We calculated the band gaps of 8 crystals that contain sulfur. The method was LDA. The calculations ran in Elk 10.4.9. The atomic positions and cells had already been relaxed with PBE+D3(BJ). The column with the mean atomic mass needs no calculation. The formula determines it.

| crystal | structure | mean atomic mass (u) | band gap (eV) |
|---|---|---|---|
| HfSnS4 | P-3m1 | 71 | 0.713 |
| HfSnSe2S2 | P3m1 | 87 | 0.474 |
| ZrSnSe2S2 | P3m1 | 72 | 0.426 |
| Bi2S3 | R-3m | 103 | 0.411 |
| ReW3Se2S6 | P3m1 | 91 | 0.000 |
| InS | zinc blende | 73 | 0.000 |
| NbSeS | R3m | 68 | 0.000 |
| TiSnSe2S2 | P3m1 | 65 | 0.000 |

There is no clear link between the band gap and the mean atomic mass in this set. In TiSnSe2S2 0.000 eV, ZrSnSe2S2 0.426 eV, HfSnSe2S2 0.474 eV, one element moves down its group. The band gap increases every time. 4 crystals in the table contain tin. Their mean band gap is 0.403 eV. The mean for the others is 0.103 eV. Band gaps calculated with LDA are usually smaller than measured ones.